For 13 point defects in crystals that contain iron, the table gives the density of states near the Fermi level, distance to the site's neighbours and substitution energy, as calculated with r2SCAN in the unnamed code.

| crystal | crystal structure | defect | DOS within 0.4 eV of the Fermi level (states/eV per atom) | mean distance to neighbours (Å) | substitution energy (eV) |
|---|---|---|---|---|---|
| FePt3 | P4/mmm | Pd-doped, cell of 32 atoms | 0.705 | 2.7446 | 0.174 |
| FeIr4 | I4/m | Cu-doped, cell of 30 atoms | 0.779 | 2.7039 | 0.638 |
| FeNi4Pd2Pt | P4mm | Ir-doped, cell of 32 atoms | 0.908 | 2.6218 | 0.637 |
| Fe6Ge2B | P-62m | Sb-doped, cell of 27 atoms | 0.464 | 2.5805 | 1.355 |
| FeGe2 | I4/mcm | Mn-doped, cell of 24 atoms | 0.398 | 2.5514 | -0.204 |
| GaFe3 | Fm-3m | Zn-doped, cell of 32 atoms | 0.732 | 2.4937 | 0.433 |
| AlFe3 | Fm-3m | Cu-doped, cell of 32 atoms | 0.743 | 2.4817 | 0.603 |
| AlFeCo2 | Heusler | Ga-doped, cell of 32 atoms | 0.395 | 2.4552 | 0.564 |
| Al5FeCu4 | P4/mmm | Co-doped, cell of 40 atoms | 0.252 | 2.4508 | -0.569 |
| GaFeCo2 | Heusler | Al-doped, cell of 32 atoms | 0.457 | 2.4505 | -0.564 |
| LiFeP | P4/nmm | Pt-doped, cell of 24 atoms | 0.360 | 2.3468 | -0.639 |
| Fe5SiB2 | I4/mcm | Ni-doped, cell of 32 atoms | 0.536 | 2.1430 | 0.176 |
| FeCoNi2B4 | Pm | Mn-doped, cell of 32 atoms | 0.395 | 2.0893 | -0.161 |

Of all entries, Ir-doped FeNi4Pd2Pt has the highest density of states near the Fermi level and Co-doped Al5FeCu4 the lowest: 0.908 states/eV per atom and 0.252 states/eV per atom. The density of states near the Fermi level tends to be higher where the substitution energy is higher. Counterexample: Sb-doped Fe6Ge2B and Zn-doped GaFe3. Substitution energy: 1.355 eV and 0.433 eV. Density of states near the Fermi level: 0.464 states/eV per atom and 0.732 states/eV per atom. So Sb-doped Fe6Ge2B has the higher substitution energy and yet the lower density of states near the Fermi level.

Defects: neutral. Reference for exchanged atoms: the pure elements.